Here are 11 point defects in crystals that contain oxygen with their distance to the site's neighbours and change in volume per atom, all calculated with MACE-MPA-0 in MACE 0.3.16.

| crystal | crystal structure | defect | mean distance to neighbours (Å) | change in volume (%) |
|---|---|---|---|---|
| K2TaSbO6 | P4/mmm | 3.33% N | 1.9900 | 0.39 |
| CaCu2O2 | I4_1/amd | 25% N | 1.8326 | -0.15 |
| CdCuO2 | P3m1 | 12.5% Fe | 1.9514 | 1.53 |
| Ta2O5 | Pbam | W-doped, cell of 28 atoms | 1.8955 | 1.17 |
| Zr2HfTiO8 | I-4 | Bi-doped, cell of 48 atoms | 2.2634 | 2.02 |
| MgZnO2 | P3m1 | 8.33% N | 1.9694 | 0.33 |
| Ni2SiO4 | spinel | Fe-doped, cell of 28 atoms | 2.1303 | 0.99 |
| SrTiO3 | cubic perovskite | 12.5% Lu | 2.6814 | -0.96 |
| TiSi2O6 | C222 | Nb-doped, cell of 36 atoms | 1.8697 | 1.30 |
| Ba2ZrPbO6 | P4/mmm | In-doped, cell of 40 atoms | 2.1733 | 0.00 |
| MgO2 | Pa-3 | Sc-doped, cell of 48 atoms | 2.1341 | 0.75 |

Sorting by distance to the site's neighbours does not bring the change in volume per atom into any clear order in this set. CaCu2O2 with 25% N has the smallest distance to the site's neighbours, 1.8326 Å, and SrTiO3 with 12.5% Lu the largest, 2.6814 Å.